### Films with (110) faces: electron affinity and band gap

For this exercise we computed the electron affinity and band gap of 8 films with (110) faces with r2SCAN, using VASP, and collected the results in the following table. The structures entering these calculations come from an earlier relaxation with PBEsol.

<table>
<tr><th>crystal</th><th>crystal structure</th><th>film</th><th>electron affinity (eV)</th><th>band gap (eV)</th></tr>
<tr><td>ScInN2(110)</td><td>P4/mmm</td><td>9.1 Å</td><td>3.5</td><td>0.424</td></tr>
<tr><td>SnO2(110)</td><td>I4_1/amd</td><td>7.1 Å</td><td>5.0</td><td>2.015</td></tr>
<tr><td>AlSb(110)</td><td>zinc blende</td><td>10.9 Å</td><td>4.4</td><td>0.715</td></tr>
<tr><td>AlN(110)</td><td>zinc blende</td><td>10.8 Å</td><td>2.7</td><td>3.108</td></tr>
<tr><td>GaP(110)</td><td>zinc blende</td><td>3.8 Å</td><td>3.7</td><td>2.091</td></tr>
<tr><td>AlP(110)</td><td>zinc blende</td><td>11.6 Å</td><td>4.5</td><td>1.557</td></tr>
<tr><td>AlAs(110)</td><td>zinc blende</td><td>10.0 Å</td><td>4.6</td><td>1.069</td></tr>
<tr><td>GeSn(110)</td><td>zinc blende</td><td>4.3 Å, H-capped</td><td>3.2</td><td>1.823</td></tr>
</table>

A plot of the band gap against the electron affinity would show the points scattered without a clear trend. The band gap is largest for AlN(110), at 3.108 eV, and smallest for ScInN2(110), at 0.424 eV.